# Crystals of space group R3m: density of states near the Fermi level and basal-plane Drude plasma energy

The calculations cover 9 crystals of space group R3m. They were run with PBEsol in VASP 6.6.1. The table collects the resulting density of states near the Fermi level and basal-plane Drude plasma energy.

\begin{tabular}{lrr}
\hline
crystal & DOS within 0.2 eV of the Fermi level (states/eV per atom) & basal-plane Drude plasma energy (eV) \\
\hline
TiNbN2 & 0.55 & 4.9 \\
AlCoCu2 & 0.69 & 5.1 \\
ZrHfN2 & 0.34 & 5.2 \\
TaNbC2 & 0.43 & 5.5 \\
TiCuW2 & 1.07 & 5.5 \\
FeNi2Cu & 1.00 & 5.8 \\
HfTiCO & 0.35 & 6.3 \\
CoCu2Ag & 0.72 & 6.7 \\
HfTaCN & 0.29 & 7.6 \\
\hline
\end{tabular}

The range of the density of states near the Fermi level runs from 0.29 states/eV per atom for HfTaCN to 1.07 states/eV per atom for TiCuW2. In this table, knowing the basal-plane Drude plasma energy of a crystal tells us little about its density of states near the Fermi level. Consider the 4 crystals that contain copper. Their density of states near the Fermi level averages 0.87 states/eV per atom. For all other crystals, the average is 0.39 states/eV per atom. Compare AlCoCu2 with ZrHfN2. The basal-plane Drude plasma energy is almost equal, 5.1 eV against 5.2 eV. The density of states near the Fermi level, however, is 0.69 states/eV per atom against 0.34 states/eV per atom.